So what we're looking at is elastic constant C13, elastic constant C12 and Poisson's ratio for 11 crystals of space group P4/mmm that contain nitrogen, all calculated with PBEsol in VASP 6.6.1.

| crystal | C13 (GPa) | C12 (GPa) | Poisson's ratio |
|---|---|---|---|
| CaMg2PN | 26 | 57.13 | 0.175 |
| CaMg2AsN | 27 | 58.59 | 0.179 |
| CaMg2SbN | 29 | 61.98 | 0.187 |
| CaMg2BiN | 29 | 61.17 | 0.194 |
| Y2Sc5GaN8 | 115 | 94.88 | 0.217 |
| Sc3InN4 | 119 | 88.93 | 0.221 |
| ZrCrN2 | 93 | 166.97 | 0.238 |
| TiMoCN | 128 | 348.81 | 0.290 |
| HfGeN2 | 109 | 157.56 | 0.317 |
| TiMoN2 | 161 | 357.45 | 0.320 |
| AgAu2N | 51 | 90.43 | 0.387 |

Among these crystals, AgAu2N has the highest Poisson's ratio, 0.387, while CaMg2PN has the lowest, 0.175. A crystal with a higher elastic constant C12 here usually also has a higher Poisson's ratio, though it isn't a strict rule. Against the trend, ZrCrN2 has a higher elastic constant C12 than AgAu2N, 166.97 GPa against 90.43 GPa, and a Poisson's ratio that is lower, 0.238 against 0.387. In the series CaMg2PN 0.175, CaMg2AsN 0.179, CaMg2SbN 0.187, CaMg2BiN 0.194, one element is swapped for the next one down its group, and the Poisson's ratio increases at each step.